Below you'll find distance to the site's neighbours, substitution energy and density of states near the Fermi level for 9 silver-doped crystals that contain gold. These are calculated values (PBEsol, run in the unnamed plane-wave code).

<table>
<tr><th>crystal</th><th>crystal structure</th><th>defect</th><th>mean distance to neighbours (Å)</th><th>substitution energy (eV)</th><th>DOS within 0.4 eV of the Fermi level (states/eV per atom)</th></tr>
<tr><td>Ba3Zn2Au2P4</td><td>P-3m1</td><td>Ag-doped, cell of 44 atoms</td><td>2.6041</td><td>0.3</td><td>0.123</td></tr>
<tr><td>CuAuSn2</td><td>P3m1</td><td>Ag-doped, cell of 36 atoms</td><td>2.7748</td><td>0.2</td><td>0.328</td></tr>
<tr><td>In3Au4Sn3</td><td>P3m1</td><td>Ag-doped, cell of 30 atoms</td><td>2.8449</td><td>0.6</td><td>0.362</td></tr>
<tr><td>CuAu5Sn6</td><td>C2/m</td><td>Ag-doped, cell of 36 atoms</td><td>2.8202</td><td>0.4</td><td>0.398</td></tr>
<tr><td>In2AuSn2</td><td>C222</td><td>Ag-doped, cell of 30 atoms</td><td>2.8670</td><td>0.6</td><td>0.412</td></tr>
<tr><td>ThAl2Au2</td><td>P4/nmm</td><td>Ag-doped, cell of 30 atoms</td><td>2.5566</td><td>1.2</td><td>0.421</td></tr>
<tr><td>Sr2AlGa3Au4</td><td>C222</td><td>Ag-doped, cell of 30 atoms</td><td>2.6227</td><td>1.0</td><td>0.437</td></tr>
<tr><td>TiAu</td><td>P4/nmm</td><td>Ag-doped, cell of 32 atoms</td><td>2.9642</td><td>0.8</td><td>0.590</td></tr>
<tr><td>TiAu2</td><td>I4/mmm</td><td>Ag-doped, cell of 27 atoms</td><td>2.8051</td><td>0.6</td><td>0.689</td></tr>
</table>

Broadly, the crystals with a higher density of states near the Fermi level are the ones with a higher substitution energy, though there are exceptions. Ag-doped TiAu2 and Ag-doped ThAl2Au2 go against it. The density of states near the Fermi level of Ag-doped TiAu2 is higher than that of Ag-doped ThAl2Au2 (0.689 states/eV per atom and 0.421 states/eV per atom), but the substitution energy of Ag-doped TiAu2 is lower: 0.6 eV compared with 1.2 eV. The mean substitution energy is 0.5 eV among the 4 crystals that contain tin and 0.8 eV among the remaining ones. Ag-doped ThAl2Au2 has the highest substitution energy in the table (1.2 eV), and Ag-doped CuAuSn2 has the lowest substitution energy (0.2 eV).